Crystals of space group P-42m: density, Poisson's ratio and transverse speed of sound

The density, Poisson's ratio and transverse speed of sound in this table come from PET-OMAD-S calculations in UPET and cover 10 crystals of space group P-42m.

```
crystal,density (g/cm³),Poisson's ratio,transverse speed of sound (km/s)
Al6GaBP8,2.658,0.265,4.313
Na2CaYCuS4,2.750,0.366,2.335
Si14GePb,3.307,0.275,3.587
Al6GaBN8,3.699,0.252,5.784
Al6GaBAs8,4.048,0.254,3.238
Al6GaBSb8,4.599,0.274,2.517
Y6AlInN8,4.953,0.376,2.579
AlGaIn2As4,5.111,0.290,2.373
Cd4TeSe2S,5.556,0.365,1.633
AlGaIn2N4,6.077,0.293,3.529
```

Transverse speed of sound ranges from 1.633 km/s for Cd4TeSe2S up to 5.784 km/s for Al6GaBN8. I see a general tendency for a higher Poisson's ratio to go with a lower transverse speed of sound. One exception is AlGaIn2N4: its Poisson's ratio is higher than that of Al6GaBSb8 (0.293 against 0.274), yet its transverse speed of sound is higher (3.529 km/s against 2.517 km/s).